For 10 crystals that contain oxygen, the volume per atom and density were computed with PET-OMAD-S using UPET, and the results are given in the table. The mean atomic mass is not a calculated result but follows directly from the chemical formula.

| crystal | structure | mean atomic mass (u) | volume per atom (Å³) | density (g/cm³) |
|---|---|---|---|---|
| CsO | Immm | 74 | 25.1 | 4.92 |
| Mg2Zn3O5 | Imm2 | 32 | 11.9 | 4.55 |
| AlGaO3 | C2/m | 29 | 10.1 | 4.76 |
| MgWH2O5 | P-1 | 32 | 11.9 | 4.51 |
| HfSnO4 | Pmn2_1 | 60 | 12.3 | 8.14 |
| Cd3HgO4 | Pm-3m | 75 | 13.3 | 9.42 |
| CO2 | P6_222 | 15 | 8.1 | 3.02 |
| ZnAlGaO4 | Imma | 32 | 9.9 | 5.40 |
| Ba2SrTi3O9 | Amm2 | 43 | 12.4 | 5.79 |
| KHf2BiO6 | Amm2 | 70 | 14.0 | 8.34 |

Among these crystals, Cd3HgO4 shows the highest density (9.42 g/cm³), while CO2 shows the lowest (3.02 g/cm³). In most cases, a crystal with a higher mean atomic mass than another also has the higher density of the two. Compared with HfSnO4, CsO has a higher mean atomic mass (74 u versus 60 u) but a lower density (4.92 g/cm³ versus 8.14 g/cm³), contrary to the general pattern. Volume per atom explains why CsO is less dense than HfSnO4 even with heavier atoms. The values are 25.1 Å³ for CsO and 12.3 Å³ for HfSnO4. CsO and Cd3HgO4 have nearly the same mean atomic mass (74 u and 75 u), but their density differs clearly: 4.92 g/cm³ against 9.42 g/cm³.